Calculated density and lattice parameter a of crystals of space group Pm-3m

Listed are 6 crystals of space group Pm-3m with their density and lattice parameter a, as calculated by revPBE+D3(BJ) in VASP. Mean atomic masses are given for reference and were obtained from the formulae, not from the calculations.

| crystal | density (g/cm³) | mean atomic mass (u) | a (Å) |
|---|---|---|---|
| Hf | 12.51 | 178.5 | 2.8724 |
| Pd3PbC | 11.93 | 107.7 | 4.2162 |
| Sb | 7.17 | 121.8 | 3.0440 |
| As | 6.51 | 74.9 | 2.6733 |
| Ga | 6.15 | 69.7 | 2.6599 |
| Ca | 1.69 | 40.1 | 3.4055 |

The lattice parameter a and the density do not appear to be related in any clear way here.